**The change in volume per atom, distance to the site's neighbours and substitution energy of copper-doped crystals**

The table below lists the change in volume per atom, distance to the site's neighbours and substitution energy of 10 copper-doped crystals, all calculated at the r2SCAN level with the unnamed code.

| crystal | crystal structure | defect | change in volume (%) | mean distance to neighbours (Å) | substitution energy (eV) |
|---|---|---|---|---|---|
| BN | wurtzite | Cu-doped, cell of 48 atoms | 3.1 | 1.82 | 8.205 |
| MgSnO3 | R-3 | Cu-doped, cell of 40 atoms | 0.0 | 2.14 | 5.454 |
| Mg2Zn5O7 | R3m | Cu-doped, cell of 42 atoms | −0.1 | 1.98 | 2.584 |
| CoPdIr2Si8 | Cmmm | Cu-doped, cell of 24 atoms | −0.9 | 2.44 | 2.105 |
| GaAs | zinc blende | Cu-doped, cell of 32 atoms | −0.8 | 2.36 | 1.960 |
| Nb3Pt | Pm-3n | Cu-doped, cell of 32 atoms | −0.4 | 2.85 | 1.884 |
| MnAlCo2 | Heusler | Cu-doped, cell of 32 atoms | 0.6 | 2.43 | 1.049 |
| PtMo3 | Pm-3n | Cu-doped, cell of 32 atoms | −0.7 | 2.74 | 0.861 |
| CdHg4Te5 | I-4m2 | Cu-doped, cell of 30 atoms | −2.6 | 2.58 | 0.527 |
| PdSe2 | Pa-3 | Cu-doped, cell of 24 atoms | −0.6 | 2.61 | 0.411 |

There is a general tendency for the distance to the site's neighbours to be smaller in those crystals whose substitution energy is higher. Compare Cu-doped Nb3Pt with Cu-doped CdHg4Te5. With 1.884 eV against 0.527 eV, Cu-doped Nb3Pt has a higher substitution energy, yet its distance to the site's neighbours of 2.85 Å is larger than the 2.58 Å of Cu-doped CdHg4Te5. At 8.205 eV, the substitution energy of Cu-doped BN is the highest in the table, whereas that of Cu-doped PdSe2, at 0.411 eV, is the lowest. Each defect is treated as neutral, with its energy referred to the pure elements as the source or sink of atoms.